**Computed band gaps of crystals that contain indium**

For 9 crystals that contain indium we calculated the band gaps with rSCAN in GPAW 26.7.0, and the table collects the results. One thing to keep in mind is that the structures were relaxed with PBE before these calculations were done. Unlike the other columns, the mean atomic mass is fixed by the formula alone.

```
crystal             band gap (eV)  mean atomic mass (u)
Al4InBN6 (P3m1)              1.62                  26.5
InAlN2 (P3m1)                1.26                  42.5
MgSc3HfIn3O12 (C2)           2.95                  43.7
MgIn2S4 (spinel)             2.16                  54.6
InN (zinc blende)            0.00                  64.4
GaInAsP (Pmm2)               0.48                  72.6
AlGa3In2As6 (C2)             0.56                  76.3
GaInAs2 (P3m1)               0.00                  83.6
InAuTe2 (I4/mcm)             0.00                 141.7
```

For the 3 crystals that contain gallium, the band gap averages 0.35 eV, compared with 1.33 eV for the remaining ones. Roughly speaking, the crystals with the larger band gap are the ones with the lower mean atomic mass, though there are exceptions. One pair that breaks the pattern is MgSc3HfIn3O12 and Al4InBN6. The band gap of MgSc3HfIn3O12 is 2.95 eV and that of Al4InBN6 is 1.62 eV, yet the mean atomic mass of MgSc3HfIn3O12, 43.7 u, is higher than the 26.5 u of Al4InBN6.